Poisson's ratio and maximum zone-centre phonon frequency without LO shift of crystals that contain barium

The table lists the Poisson's ratio and maximum zone-centre phonon frequency without LO shift of 15 crystals that contain barium. All values were calculated with PET-MAD-S 1.6 in UPET.

| crystal | structure | Poisson's ratio | max. phonon at Γ, no LO shift (cm⁻¹) |
|---|---|---|---|
| Ba2SrS3 | Immm | 0.239 | 213.5 |
| BaMoO3 | cubic perovskite | 0.271 | 514.4 |
| Ba4CdHgSn2 | R-3m | 0.251 | 98.5 |
| Ba3Al2Pb2 | Immm | 0.226 | 352.8 |
| BaSrGe6 | Fm-3m | 0.252 | 175.5 |
| BaBi2 | P6/mmm | 0.349 | 82.6 |
| Ba3PtO4 | I4/mmm | 0.355 | 625.8 |
| BaIn2P2 | P6_3/mmc | 0.246 | 270.0 |
| BaMo3Te3 | P6_3/m | 0.263 | 236.2 |
| BaAlPb | P-6m2 | 0.225 | 258.1 |
| BaInPt | P-6m2 | 0.397 | 158.4 |
| BaSr3F8 | Pm-3m | 0.286 | 354.3 |
| BaZnPdSb2 | P4/nmm | 0.315 | 170.8 |
| Ba2SnS4 | Ama2 | 0.288 | 343.7 |
| Ba2AuP | Heusler | 0.276 | 142.3 |

The highest Poisson's ratio in the table belongs to BaInPt, at 0.397. The lowest belongs to BaAlPb, at 0.225. For these crystals, knowing the Poisson's ratio does not help to guess the maximum zone-centre phonon frequency without LO shift. BaMoO3 (0.271) and Ba2AuP (0.276) are close in Poisson's ratio. In maximum zone-centre phonon frequency without LO shift they are far apart, at 514.4 cm⁻¹ and 142.3 cm⁻¹.